Calculated work function and density of states near the Fermi level of films with (110) faces

For 10 films with (110) faces, the work function and density of states near the Fermi level were calculated with PW91 using GPAW 26.7.0, and the results are collected below. The structures had been relaxed with PBE before these calculations.

| crystal | crystal structure | film | work function (eV) | DOS within 0.2 eV of the Fermi level (states/eV per atom) |
|---|---|---|---|---|
| LaAs(110) | rock salt | 19.7 Å | 3.423 | 0.217 |
| HfTiSi4(110) | F222 | 4.3 Å | 3.660 | 0.493 |
| PbBi(110) | P4/mmm | 15.0 Å | 3.982 | 0.651 |
| ZrCdCu2(110) | Heusler | 9.1 Å | 4.052 | 0.586 |
| ScRu(110) | CsCl type | 13.6 Å | 4.145 | 0.880 |
| TiWSi4(110) | F222 | 8.2 Å | 4.341 | 0.523 |
| WSi2(110) | I4/mmm | 9.1 Å | 4.371 | 0.499 |
| Ta2VC3(110) | – | 10 Å, V at the surface | 4.439 | 0.450 |
| NiIrSi2(110) | Pmc2_1 | 8.7 Å | 4.632 | 0.423 |
| Ni2SiGe(110) | Pmm2 | 6.9 Å | 4.737 | 0.370 |

The values of work function scatter without a clear dependence on density of states near the Fermi level. Ni2SiGe(110) has the largest work function (4.737 eV) and LaAs(110) the smallest work function (3.423 eV).